Table of longitudinal speed of sound, bulk modulus and shear modulus for crystals of 5 elements

The following table gives calculated values of longitudinal speed of sound, bulk modulus and shear modulus for 13 crystals of 5 elements. All calculations used SevenNet-0 and were run in SevenNet.

| crystal | structure | longitudinal speed of sound (km/s) | bulk modulus (GPa) | shear modulus (GPa) |
|---|---|---|---|---|
| RbZn2BCl2O3 | R32 | 3.685 | 24.5 | 10.47 |
| Ti2TaPd3Si2Ge | Pm | 4.961 | 162.6 | 39.27 |
| Li8H6BrClO6 | Pm | 4.335 | 18.1 | 10.70 |
| ThYNi4B4C2 | Cmmm | 5.978 | 198.9 | 55.90 |
| Ba4ZrTi2SnO12 | Pmm2 | 5.967 | 119.7 | 71.72 |
| Sc2Al3InCu3O12 | Cm | 6.655 | 160.7 | 36.05 |
| Zn3Cd6HgTe8Se2 | C2 | 2.978 | 36.3 | 10.49 |
| Mg3Zn2CdSe3S3 | P31m | 4.533 | 50.5 | 19.02 |
| MnFe3CoNiPt2 | Amm2 | 3.482 | 87.2 | 44.58 |
| Ti4V4Mn4Fe3Co | I4mm | 5.667 | 201.1 | 19.97 |
| ZnCd2TeSeS | Pmn2_1 | 3.497 | 44.5 | 13.87 |
| CsKGaAgF6 | F-43m | 3.525 | 44.2 | 8.52 |
| La2C2BrN4Cl | P-1 | 4.799 | 71.3 | 27.50 |

Reading down the shear modulus column, the highest value is that of Ba4ZrTi2SnO12, 71.72 GPa, and the lowest value is that of CsKGaAgF6, 8.52 GPa. A higher bulk modulus mostly goes with a higher shear modulus in this table.

Compare Ti4V4Mn4Fe3Co and Ba4ZrTi2SnO12: the bulk modulus is 201.1 GPa for Ti4V4Mn4Fe3Co and 119.7 GPa for Ba4ZrTi2SnO12, so Ti4V4Mn4Fe3Co has the higher bulk modulus. Its shear modulus, however, is lower: 19.97 GPa against 71.72 GPa. Averaged over the 4 crystals that contain zinc, the shear modulus is 13.46 GPa, compared with 34.91 GPa for the remaining crystals. The bulk modulus hardly separates ThYNi4B4C2 (198.9 GPa) from Ti4V4Mn4Fe3Co (201.1 GPa). The shear modulus does: 55.90 GPa against 19.97 GPa.